### Computed distance to the site's neighbours and maximum atomic spin moment for point defects in crystals that contain chlorine

Using GPAW with PBEsol, the distance to the site's neighbours and maximum atomic spin moment were calculated for 16 point defects in crystals that contain chlorine, and the results are collected below.

\begin{tabular}{lrrrr}
\hline
crystal & crystal structure & defect & mean distance to neighbours (Å) & max. spin moment of an atom (μB) \\
\hline
InCl3 & – & Zn-doped, sheet, cell of 32 atoms & 2.4185 & 0.060 \\
CaCl2 & Pnnm & Y-doped, cell of 24 atoms & 2.6966 & 0.362 \\
SrClF & P4/nmm & Se-doped, cell of 24 atoms & 3.2725 & 0.342 \\
CsLi2Cl3 & Cmcm & Cd-doped, cell of 24 atoms & 2.7341 & 0.203 \\
Fe2AsCl & – & 25\% Te, sheet & 2.5054 & 2.227 \\
BaCl2 & Pnma & 12.5\% La & 3.0867 & 0.220 \\
Li6MgCl8 & Fm-3m & Co-doped, cell of 30 atoms & 2.4780 & 1.772 \\
RbKTiCl6 & F-43m & Sb-doped, cell of 36 atoms & 2.5025 & 0.192 \\
LiCl & R-3m & 6.25\% S, +1\% biaxial strain in the (111) plane & 2.5532 & 0.400 \\
Cs2BrCl & P4/mmm & 12.5\% S, +1.2\% biaxial strain in the (001) plane & 3.8677 & 0.419 \\
PbCl2 & – & 7.14\% Te, sheet & 3.1056 & 0.272 \\
Cr2Cl3F3 & – & 12.5\% Co, sheet & 2.0310 & 2.700 \\
CsCl & rock salt & S-doped, cell of 32 atoms & 3.4738 & 0.431 \\
KCl & rock salt & Se-doped, cell of 32 atoms & 3.2115 & 0.350 \\
Cs2ReCl6 & Fm-3m & W-doped, cell of 36 atoms & 2.3752 & 2.121 \\
Rb2ZnNiCl6 & P-3m1 & Ba-doped, cell of 30 atoms & 3.4108 & 1.294 \\
\hline
\end{tabular}

Within this set, the maximum atomic spin moment shows no consistent dependence on the distance to the site's neighbours. Among the crystals listed, Cs2BrCl with 12.5% S has the largest distance to the site's neighbours (3.8677 Å) and Cr2Cl3F3 with 12.5% Co the smallest (2.0310 Å).